What follows are the calculated density, net spin moment per atom and degree of spin polarisation near the Fermi level of 7 crystals of space group F-43m. The method was PBEsol, and the program was VASP 6.6.1.

| crystal | density (g/cm³) | net moment per atom (μB) | degree of spin polarisation (%) |
|---|---|---|---|
| TiNi4Mo | 8.8 | 0.3 | 0 |
| TaCo4W | 14.0 | 0.1 | 10 |
| ZrNi5 | 8.9 | 0.0 | 14 |
| AlCoCuIr | 11.6 | 0.3 | 60 |
| MnAlFeCo | 7.4 | 0.8 | 96 |
| VTlAgF6 | 5.2 | 0.1 | 100 |
| KLiVF6 | 2.9 | 0.1 | 100 |

Crystals with a higher density tend to have a lower degree of spin polarisation near the Fermi level. Compare AlCoCuIr with TiNi4Mo. The density is 11.6 g/cm³ for AlCoCuIr and 8.8 g/cm³ for TiNi4Mo. The degree of spin polarisation near the Fermi level is 60 % for AlCoCuIr and 0 % for TiNi4Mo. So AlCoCuIr has the higher density but the higher degree of spin polarisation near the Fermi level. At the top of the density scale sits TaCo4W, with 14.0 g/cm³. At the bottom sits KLiVF6, with 2.9 g/cm³. Split the table in two. The 3 crystals that contain cobalt average 11.0 g/cm³ in density, and the remaining ones average 6.5 g/cm³.